The following values are calculated, not measured: mean nearest-neighbour distance and formation energy for 9 crystals that contain titanium, obtained with r2SCAN in VASP.

\begin{tabular}{lrr}
\hline
crystal & mean nearest-neighbour distance (Å) & formation energy (eV/atom) \\
\hline
TiV3Mo8 (P-4m2) & 2.7262 & 0.26 \\
Zr2Ti2Si5Ge3 (C2) & 2.6186 & -0.46 \\
TiMoSi2 (P-6m2) & 2.5722 & -0.33 \\
TiSiGe (P2/c) & 2.5420 & -0.44 \\
HfTiPb2O6 (P4/mmm) & 2.1453 & -2.68 \\
HfTiMoN3 (Pm) & 2.1095 & -1.46 \\
Sr2HfTiO6 (I4/m) & 2.1088 & -3.60 \\
MgHfTiO5 (Amm2) & 1.9534 & -3.48 \\
TiGeO4 (Cmmm) & 1.9128 & -2.59 \\
\hline
\end{tabular}

There is a general tendency for the formation energy to be higher in crystals whose mean nearest-neighbour distance is larger, with some departures. An exception is Sr2HfTiO6: its mean nearest-neighbour distance (2.1088 Å) is larger than that of TiGeO4 (1.9128 Å), yet its formation energy (-3.60 eV/atom) is lower than that of TiGeO4 (-2.59 eV/atom). With mean nearest-neighbour distances of 2.1095 Å and 2.1088 Å, HfTiMoN3 and Sr2HfTiO6 hardly differ in this respect, whereas their formation energies of -1.46 eV/atom and -3.60 eV/atom do.